## Maximum gap near the Fermi level and maximum atomic spin moment computed for a set of antimony-doped crystals

We ran HSE06 calculations in VASP on 11 antimony-doped crystals and collected their maximum gap near the Fermi level and maximum atomic spin moment in the table below. Before these calculations, all structures had been relaxed with PBE.

| crystal | crystal structure | defect | max. gap near the Fermi level (eV) | max. spin moment of an atom (μB) |
|---|---|---|---|---|
| Zr3HfO8 | Pmm2 | Sb-doped, cell of 24 atoms | 2.4 | 0.260 |
| WSeS | – | Sb-doped, sheet, cell of 36 atoms | 1.5 | 0.132 |
| ZnSe | wurtzite | Sb-doped, +2% biaxial strain in the (0001) plane, cell of 36 atoms | 1.3 | 0.242 |
| ZnCdTe2 | P-4m2 | Sb-doped, cell of 32 atoms | 1.3 | 0.027 |
| HfGeO4 | I4_1/a | Sb-doped, cell of 24 atoms | 2.6 | 0.262 |
| Ge4Se3S | – | Sb-doped, sheet, cell of 32 atoms | 1.0 | 0.128 |
| ZnCO3 | R-3c | Sb-doped, cell of 40 atoms | 4.1 | 0.399 |
| Mg2GeSnO6 | R3 | Sb-doped, cell of 40 atoms | 2.3 | 0.248 |
| GaS | – | Sb-doped, sheet, cell of 36 atoms | 2.0 | 0.252 |
| ZnGa2Se4 | I-4 | Sb-doped, +3% biaxial strain in the (001) plane, cell of 35 atoms | 1.8 | 0.046 |
| Pt4Se7S | – | Sb-doped, sheet, cell of 24 atoms | 1.1 | 0.111 |

Crystals with a larger maximum atomic spin moment tend to have a larger maximum gap near the Fermi level as well, though this is a tendency and not a strict rule. For Sb-doped ZnSe and Sb-doped ZnGa2Se4 the rule breaks down. The maximum atomic spin moment is 0.242 μB for Sb-doped ZnSe and 0.046 μB for Sb-doped ZnGa2Se4, while the maximum gap near the Fermi level is 1.3 eV for Sb-doped ZnSe and 1.8 eV for Sb-doped ZnGa2Se4, so the maximum gap near the Fermi level of Sb-doped ZnSe is smaller. No crystal in the table has a maximum gap near the Fermi level above that of Sb-doped ZnCO3 (4.1 eV) or below that of Sb-doped Ge4Se3S (1.0 eV).